Calculated band gaps of crystals with the zinc-blende structure

This table collects 9 crystals with the zinc-blende structure together with their band gaps. The values come from calculations with revPBE, run in Elk. The crystal structures themselves come from an earlier relaxation with PBE, a separate method. The mean atomic mass is worked out from the formula, not from the calculations.

| crystal | band gap (eV) | mean atomic mass (u) |
|---|---|---|
| InP | 0.552 | 72.9 |
| SiGe | 0.671 | 50.4 |
| InSb | 0.000 | 118.3 |
| InN | 0.000 | 64.4 |
| GaN | 1.583 | 41.9 |
| GaP | 1.660 | 50.3 |
| InAs | 0.000 | 94.9 |
| ZrC | 0.511 | 51.6 |
| SiC | 1.379 | 20.0 |

The crystals that contain indium, 4 in all, have a mean band gap of 0.138 eV, while the other crystals have a mean of 1.161 eV. As a general tendency, the mean atomic mass is lower where the band gap is larger. The trend is not followed by GaP and SiC. The band gap of GaP is larger (1.660 eV, against 1.379 eV for SiC), while the mean atomic mass of GaP, at 50.3 u, is higher than the 20.0 u of SiC.